The table lists the elastic constant C44 and mean nearest-neighbour distance of 13 crystals that contain bismuth, as calculated with PBE in VASP 6.6.1.

```
crystal           structure  C44 (GPa)  mean nearest-neighbour distance (Å)
YBiO4              I4_1/amd      43.79                                2.071
LaAl2BiO6            P4/mmm     141.63                                2.056
Li3Bi              P6_3/mmc      13.65                                2.764
LaGa2BiO6            P4/mmm      95.19                                2.114
GaBiO3             P6_3/mmc      85.27                                2.042
RuBiO3                  R3c      76.20                                2.129
Ca4BiAsO               I4mm      29.89                                2.641
LiBeBi             P6_3/mmc       8.40                                2.692
InBi               wurtzite      11.22                                2.962
GaIn3Bi4              P-43m      18.98                                2.876
AlBiO3     cubic perovskite     135.43                                2.051
BiSb                    R3m      15.22                                3.031
Li3Bi                 Fm-3m      40.93                                2.908
```

Of the listed crystals, LaAl2BiO6 has the highest elastic constant C44, at 141.63 GPa, and LiBeBi the lowest, at 8.40 GPa. Where the mean nearest-neighbour distance is larger, the elastic constant C44 is usually lower. One exception is given by BiSb and LiBeBi, with values of mean nearest-neighbour distance of 3.031 Å and 2.692 Å and values of elastic constant C44 of 15.22 GPa and 8.40 GPa. Here the crystal with the larger mean nearest-neighbour distance, BiSb, has the higher elastic constant C44.

Calculations of this kind do not establish that every one of these crystals can be made. Some of them exist only on paper.